This table gives calculated surface energy and mean nearest-neighbour distance for 12 films with (100) faces. The calculations used SevenNet-l3i5 and were run in SevenNet.

\begin{tabular}{lrrrr}
\hline
crystal & crystal structure & film & surface energy (J/m²) & mean nearest-neighbour distance (Å) \\
\hline
Al2Ga3AsP4(100) & Imm2 & 7.9 Å & 0.8 & 2.36 \\
Ni3Pd(100) & Pmmn & 4.2 Å & 1.4 & 2.45 \\
ThCoSi3(100) & I4mm & 10.3 Å & 1.2 & 2.42 \\
HfCoNiSi2(100) & I-4m2 & 7.4 Å & 1.9 & 2.34 \\
In2SbAs(100) & P-4m2 & 15.9 Å & 0.3 & 2.76 \\
CoGe(100) & C2/m & 11.4 Å & 1.6 & 2.37 \\
TaNbN2(100) & Imm2 & 5.8 Å & 2.5 & 2.01 \\
NiSi(100) & Pnma & 5.2 Å & 2.0 & 2.30 \\
Al3SbAs2(100) & I-4m2 & 8.3 Å & 0.6 & 2.51 \\
Si3GeC2(100) & Imm2 & 4.7 Å & 1.2 & 1.94 \\
ThMn2Ge2(100) & I4/mmm & 8.0 Å & 1.4 & 2.49 \\
ThSeO(100) & P4/nmm & 10.0 Å & 0.9 & 2.57 \\
\hline
\end{tabular}

In most cases, a crystal with a larger mean nearest-neighbour distance than another has the lower surface energy of the two. The tendency does not hold for ThMn2Ge2(100) and Al2Ga3AsP4(100): ThMn2Ge2(100) has the larger mean nearest-neighbour distance of the two, 2.49 Å against 2.36 Å, but its surface energy, 1.4 J/m², is higher than that of Al2Ga3AsP4(100), 0.8 J/m². Of the crystals listed, TaNbN2(100) has the highest surface energy, at 2.5 J/m², and In2SbAs(100) has the lowest, at 0.3 J/m². The 3 crystals that contain arsenic have a mean surface energy of 0.6 J/m², compared with 1.6 J/m² for the rest.